## Screening results: refractive index and band gap for crystals that contain gallium

Using the unnamed code with r2SCAN+D4, we computed the refractive index and band gap for a set of 6 crystals that contain gallium, listed in the table that follows. We took structures that had already been relaxed with r2SCAN. The mean atomic mass listed for each crystal is fixed by its formula and is not an outcome of the calculations.

| crystal | mean atomic mass (u) | long-wavelength refractive index | band gap (eV) |
|---|---|---|---|
| Ga2Te5 (I4/m) | 111 | 3.476 | 1.30 |
| AlGaCu2S4 (I-4) | 44 | 2.579 | 1.71 |
| AlGaCdSe4 (I-4) | 75 | 2.444 | 2.39 |
| Ga2S3 (Cc) | 47 | 2.337 | 2.33 |
| Ga2O3 (R-3c) | 37 | 2.002 | 3.56 |
| AlGaAg2S4 (I-4) | 55 | 2.391 | 2.04 |

There is a general tendency for a larger band gap to come with a lower refractive index, with some exceptions. Not every crystal fits, though. AlGaCdSe4 has a band gap of 2.39 eV against 2.33 eV for Ga2S3, but its refractive index, at 2.444, is higher than the 2.337 of Ga2S3.